For 17 crystals of space group R-3m, the volume per atom, density and formation energy were calculated with PET-OMAD-S in UPET and collected in the table below.

```
crystal   volume per atom (Å³)  density (g/cm³)  formation energy (eV/atom)
ZrTi6N7                  9.629             5.87                     -1.9446
K5Br2Cl3                32.231             2.38                     -1.9253
SrPbCl4                 27.575             4.38                     -1.8691
ZrMoN2                  10.711             8.34                     -1.1316
ZrRuN2                  10.356             8.83                     -0.8899
MgPbSe2                 24.271             6.66                     -0.8677
Mg2PI                   23.120             3.71                     -0.8309
Hf3Al4C6                11.793             7.75                     -0.5143
Sn2SeS3                 23.662             4.83                     -0.4109
Rb4HgP2                 38.790             3.70                     -0.3494
Y2C                     22.241             4.72                     -0.3322
SiGe5N8                  9.639             6.19                     -0.3229
Mg4ZnSb                 23.744             3.31                     -0.1575
CdCN2                   13.053             4.85                      0.0347
ZnAlGa                  17.600             5.10                      0.0469
Cu4Au                   12.817            11.69                      0.0610
Ag2Bi                   21.459            10.96                      0.1743
```

At the two ends of the range of volume per atom stood Rb4HgP2 with 38.790 Å³ and ZrTi6N7 with 9.629 Å³. In most pairs of crystals, the one with the larger volume per atom had the lower density.

Not every pair followed it. Ag2Bi had a larger volume per atom than ZrTi6N7 (21.459 Å³ against 9.629 Å³), but a density of 10.96 g/cm³, which was higher than the 5.87 g/cm³ of ZrTi6N7. The mean atomic mass of Ag2Bi is 142 u, while that of ZrTi6N7 is 34 u. This is why Ag2Bi ends up denser than ZrTi6N7, even though each of its atoms occupies more volume. The mean volume per atom was 10.678 Å³ for the 5 crystals that contain nitrogen and 23.275 Å³ for the rest. A close match in volume per atom (13.053 Å³ for CdCN2, 12.817 Å³ for Cu4Au) did not carry over to the density, which was 4.85 g/cm³ and 11.69 g/cm³ respectively.